## Films with (110) faces that contain silicon: mean nearest-neighbour distance and surface energy

Calculations with PBE, carried out in GPAW, yielded the mean nearest-neighbour distance and surface energy of the 16 films with (110) faces that contain silicon shown in the table.

| crystal | crystal structure | film | mean nearest-neighbour distance (Å) | surface energy (J/m²) |
|---|---|---|---|---|
| HfSiTe4(110) | Cmc2_1 | 11.4 Å | 2.6875 | 0.5 |
| BaSi2(110) | I4_1/amd | 6.6 Å | 2.6783 | 0.5 |
| WSiGe(110) | I4mm | 9.3 Å | 2.5613 | 1.9 |
| MoSi2(110) | I4/mmm | 11.4 Å | 2.5604 | 2.1 |
| TiNbSi4(110) | F222 | 8.4 Å | 2.5147 | 2.3 |
| TiMoSi2Ge2(110) | F222 | 6.3 Å | 2.5145 | 1.9 |
| TiTaSi4(110) | F222 | 4.2 Å | 2.5142 | 1.9 |
| TiPtSi(110) | half-Heusler | 4.2 Å | 2.4398 | 1.9 |
| Si(110) | I4_1/amd | 8.5 Å | 2.4393 | 1.1 |
| NiSiGe(110) | half-Heusler | 9.9 Å | 2.3813 | 0.9 |
| VNiSi(110) | half-Heusler | 7.8 Å | 2.3242 | 1.9 |
| CoNiSi4(110) | I4_1/amd | 5.7 Å | 2.3158 | 1.6 |
| SiS2(110) | I-42d | 9.5 Å | 2.0988 | 0.6 |
| K2SiF6(110) | Fm-3m | 11.7 Å | 1.9709 | 0.2 |
| BeSiN2(110) | I-42d | 5.8 Å | 1.6805 | 2.4 |
| SiGeO4(110) | C222_1 | 10.2 Å | 1.6782 | 1.0 |

- No consistent connection is found here between mean nearest-neighbour distance and surface energy.
- Although the mean nearest-neighbour distance is almost equal for BeSiN2(110) (1.6805 Å) and SiGeO4(110) (1.6782 Å), the surface energy differs markedly, being 2.4 J/m² and 1.0 J/m² respectively.
- Averaged over the 4 crystals that contain titanium, the surface energy is 2.0 J/m², compared with 1.2 J/m² for the rest of the table.
- Among the crystals listed, BeSiN2(110) has the highest surface energy, at 2.4 J/m², and K2SiF6(110) the lowest, at 0.2 J/m².